The table lists the formation energy, volume per atom and density of 13 crystals of space group C2, all calculated with SevenNet-l3i5 in SevenNet.

```
crystal     formation energy (eV/atom)  volume per atom (Å³)  density (g/cm³)
TiC2O6                         -1.6001                 10.21            3.033
Zn2CuO3                        -1.0384                 12.20            5.498
Sb2AsPO10                      -1.4828                 13.45            4.492
CaZn2O3                        -1.8695                 13.98            4.331
KLiTa2O6                       -2.6385                 14.29            5.857
GeCO4                          -1.2966                 14.52            2.833
TiSi3O8                        -2.8415                 17.75            2.027
Zn3Si2GeP6                     -0.2802                 19.73            3.583
AlGa2InP4                      -0.4273                 22.15            3.797
In4SeS5                        -0.5023                 23.54            4.929
AlGa2In3P6                     -0.3557                 23.55            4.093
GeSe4C                          0.2069                 28.20            3.931
Ga2In3Sb5                      -0.1255                 33.71            5.383
```

The formation energy ranges from -2.8415 eV/atom for TiSi3O8 to 0.2069 eV/atom for GeSe4C. The volume per atom and the formation energy tend to rise together: crystals with a larger volume per atom mostly show a higher formation energy. Compare TiSi3O8 and Zn2CuO3. Although the volume per atom of TiSi3O8 is larger (17.75 Å³ against 12.20 Å³), its formation energy (-2.8415 eV/atom) is lower than the -1.0384 eV/atom of Zn2CuO3. Averaged over the 7 crystals that contain oxygen, the formation energy comes to -1.8239 eV/atom. For the others the mean is -0.2474 eV/atom.